Band gap and maximum atomic spin moment of crystals of 5 elements

The workflow computed band gap and maximum atomic spin moment for 7 crystals of 5 elements. It used r2SCAN as the method and the unnamed code as the program. The results are collected in the following table. The mean atomic mass is fixed by the composition. The calculations play no part in it.

| crystal | band gap (eV) | mean atomic mass (u) | max. spin moment of an atom (μB) |
|---|---|---|---|
| ZrHfNbVO8 (I-4) | 0.82 | 45 | 1.5 |
| Li2V2MnFeO8 (C2/m) | 0.61 | 25 | 4.0 |
| BaCaAlRuO6 (F-43m) | 0.57 | 40 | 1.7 |
| Ta2AlRuPb4O12 (I4/mmm) | 0.15 | 76 | 0.6 |
| Ba2CoCu2S2O2 (I4/mmm) | 0.00 | 62 | 2.4 |
| In4CoNi5AgPd (Pmm2) | 0.00 | 85 | 1.8 |
| Sr2Fe2Se2OF2 (I4/mmm) | 0.00 | 55 | 3.4 |

As a rule, the mean atomic mass is lower in crystals whose band gap is larger. Ta2AlRuPb4O12 and Sr2Fe2Se2OF2 are an example of an exception. Although the band gap of Ta2AlRuPb4O12 is larger, at 0.15 eV against 0.00 eV, its mean atomic mass is higher, at 76 u against 55 u.

Some of the crystals listed exist only on paper. These calculations cannot show whether all of them can be made.